### Calculated mean nearest-neighbour distance, density and formation energy for crystals that contain lead

I ran PBEsol calculations in VASP for 19 crystals that contain lead, and the table gives their mean nearest-neighbour distance, density and formation energy.

| crystal | mean nearest-neighbour distance (Å) | density (g/cm³) | formation energy (eV/atom) |
|---|---|---|---|
| Ba2Zr3PbO9 (P4/mmm) | 2.2553 | 6.84 | -3.1048 |
| Pb7Te2S5 (C2/m) | 2.9666 | 7.97 | -0.4734 |
| Cd3Pb (Cu3Au type) | 3.2262 | 9.52 | 0.0636 |
| Mg5PbS6 (P3m1) | 2.4754 | 2.99 | -1.2071 |
| BaSrPb2O6 (Fm-3m) | 2.3084 | 7.88 | -1.7303 |
| PbS2O5 (P2_1/c) | 1.6561 | 4.97 | -1.2757 |
| SnPbNCl (R3m) | 2.5954 | 7.44 | -0.0959 |
| VPb2BiO6 (Pmm2) | 2.0172 | 8.01 | -1.5856 |
| YGaPb (half-Heusler) | 2.9549 | 7.65 | -0.2214 |
| Be2Pb2As3P (R3m) | 2.3817 | 6.33 | 0.1005 |
| ThPb (P4/mmm) | 3.3893 | 12.60 | -0.3352 |
| SnPbO3 (I4/mcm) | 2.1729 | 9.22 | -1.4885 |
| NiWPb2O6 (Fm-3m) | 2.1089 | 10.16 | -1.5156 |
| Cd3PbS4 (Cmmm) | 2.7139 | 6.61 | -0.5230 |
| LaPdPb2 (P4/mmm) | 3.2664 | 10.92 | -0.4367 |
| LiAlPb2O6 (P-31m) | 2.0145 | 7.94 | -1.4615 |
| CdAuPb8 (C222) | 2.9576 | 11.30 | 0.0217 |
| Pb10Te3Se3S4 (Amm2) | 2.9717 | 8.09 | -0.4673 |
| CuPb2TeO6 (Fm-3m) | 2.1301 | 9.26 | -1.0121 |

In this set, ThPb has the largest mean nearest-neighbour distance and PbS2O5 the smallest mean nearest-neighbour distance, with values of 3.3893 Å and 1.6561 Å. The formation energy and the mean nearest-neighbour distance tend to move together in this set: crystals with a higher formation energy usually have a larger mean nearest-neighbour distance. Against this trend, Be2Pb2As3P has a mean nearest-neighbour distance of 2.3817 Å, which is smaller than the 2.9717 Å of Pb10Te3Se3S4, although its formation energy of 0.1005 eV/atom is higher than the -0.4673 eV/atom of Pb10Te3Se3S4.